Calculated distance to the site's neighbours and change in volume per atom across nickel-doped crystals

Listed below are 12 nickel-doped crystals, each with its distance to the site's neighbours and change in volume per atom as calculated with PBEsol in VASP 6.6.1.

| crystal | crystal structure | defect | mean distance to neighbours (Å) | change in volume (%) |
|---|---|---|---|---|
| Zr2Rh | I4/mcm | Ni-doped, cell of 24 atoms | 2.734 | -1.00 |
| InFeCo2 | Heusler | Ni-doped, cell of 32 atoms | 2.566 | 0.34 |
| Ag3Au | P6_3/mmc | Ni-doped, cell of 24 atoms | 2.809 | -1.60 |
| TiSi | Cmmm | Ni-doped, cell of 32 atoms | 2.680 | -1.00 |
| LiCrS2 | C2/m | Ni-doped, cell of 32 atoms | 2.326 | -0.44 |
| Ir | hcp | Ni-doped, cell of 36 atoms | 2.694 | -0.63 |
| KIn9Co2 | P6/mmm | Ni-doped, cell of 24 atoms | 2.731 | 0.42 |
| Mg2VBr6 | P-31m | Ni-doped, cell of 27 atoms | 2.564 | -1.97 |
| LiAg2Br3 | Cmmm | Ni-doped, cell of 24 atoms | 2.630 | -2.17 |
| VCr | CsCl type | Ni-doped, cell of 32 atoms | 2.513 | -0.13 |
| AuPd | R-3m | Ni-doped, +1% biaxial strain in the (0001) plane, cell of 32 atoms | 2.787 | -0.50 |
| Al4Co2AgRu | R-3m | Ni-doped, cell of 32 atoms | 2.738 | 0.18 |

Judging from this table, the change in volume per atom says little about the distance to the site's neighbours. Averaged over the 3 crystals that contain cobalt, the change in volume per atom comes to 0.31 %, while the others average -1.05 %. The change in volume per atom ranges from -2.17 % for Ni-doped LiAg2Br3 to 0.42 % for Ni-doped KIn9Co2.